# The density and volume per atom of elemental crystals

In the table I have put together the density and volume per atom of 9 elemental crystals. I calculated every value myself in the unnamed plane-wave code at the PBEsol level.

```
crystal  structure  density (g/cm³)  volume per atom (Å³)
Sb           P-3m1              7.7                 26.20
Sb            Fddd              7.2                 28.14
Se             hcp              6.2                 20.99
Ge            Ia-3              5.8                 20.87
B               Cm              2.3                  7.77
Be          P6/mmm              1.9                  7.99
Rb          P6/mmm              1.6                 86.98
Ca           Pm-3n              1.6                 40.80
B           I4_132              1.4                 12.43
```

Of all the crystals in the table, Rb has the largest volume per atom (86.98 Å³) and B (Cm) the smallest (7.77 Å³). Comparing the volume per atom with the density, I did not see a consistent pattern in these crystals. I used the relation that density equals mean atomic mass over volume per atom. For masses in u and volumes in Å³, the factor 1.6605 converts this to g/cm³.